We calculated band gaps for 18 crystals that contain nitrogen with PBE0@PBE in GPAW, and the results are collected in the table below. We did not relax the structures in this step. That had already been done with PBE. Mean atomic mass is listed for reference only. It comes from the formula, not from the calculations.

```
crystal,band gap (eV),mean atomic mass (u)
NaCNO (R3m),6.6,16
MgSiN2 (P3m1),3.6,20
AlN (zinc blende),5.2,20
LiSiGeN3 (Cm),5.7,25
ZnSiN2 (R-3m),4.2,30
HfSi5N8 (R-3m),3.9,31
GaAlN2 (R3m),4.4,31
AlGa2N3 (Cm),4.3,35
Al2GaInN4 (I-42m),3.6,37
GaN (R-3m),2.4,42
HfSiGe3SnN8 (Pm),3.4,47
YGa4InN6 (Cm),3.1,47
Ga2InN3 (P3m1),1.9,49
HfAlN2F (P-6m2),3.9,50
Sr2NF (R-3m),3.2,52
Sr2InSbN4 (C2/m),2.0,58
Hf2SiN4 (I-42d),3.5,63
Hf2GeN4 (I-42d),3.5,69
```

Sorting by band gap mostly sorts by mean atomic mass in reverse: crystals with a larger band gap generally show a lower mean atomic mass. Hf2GeN4 and Ga2InN3 are a case where it does not hold. Hf2GeN4 has 3.5 eV for band gap and Ga2InN3 has 1.9 eV, yet the mean atomic mass of Hf2GeN4 is higher, at 69 u against 49 u. If we split the table, the 4 crystals that contain indium come to 2.6 eV on average for band gap, and the remaining ones to 4.1 eV. The largest band gap in the table belongs to NaCNO, at 6.6 eV, and the smallest to Ga2InN3, at 1.9 eV.